**Computed density and volume per atom for crystals of four elements**

For 9 crystals of four elements, we calculated the density and volume per atom. The calculations used SevenNet-0 and were carried out in SevenNet 0.13.0. The mean atomic mass comes from the formula alone, not from the calculations.

```
crystal     structure  mean atomic mass (u)  density (g/cm³)  volume per atom (Å³)
NiCuPd4Sn2       Pmmm                    98            10.44                  15.6
NbPb2BiO6      P4/mmm                    81             8.53                  15.8
CoSnBi2O6          R3                    69             8.26                  13.9
La2TiPbO6         R-3                    63             6.79                  15.4
Sr2MgWO6         I4/m                    48             6.17                  12.9
AlGaIn2As4       Pmm2                    78             4.89                  26.6
Ca2TiSnO6      P4/mmm                    34             4.51                  12.6
Sc2AlGaO6          R3                    28             4.45                  10.5
Mg2Al3InO8         Cm                    27             4.11                  10.8
```

AlGaIn2As4 has the largest volume per atom in the table. The smallest belongs to Sc2AlGaO6. Look down the table, and a pattern appears. A larger volume per atom generally goes with a higher mean atomic mass. AlGaIn2As4 and NiCuPd4Sn2 break the pattern. The volume per atom of AlGaIn2As4, 26.6 Å³, is larger than the 15.6 Å³ of NiCuPd4Sn2. Even so, its mean atomic mass is lower: 78 u against 98 u. The volume per atom of NiCuPd4Sn2 is 15.6 Å³, and that of La2TiPbO6 is 15.4 Å³. These are nearly the same. The mean atomic mass, 98 u against 63 u, is clearly not.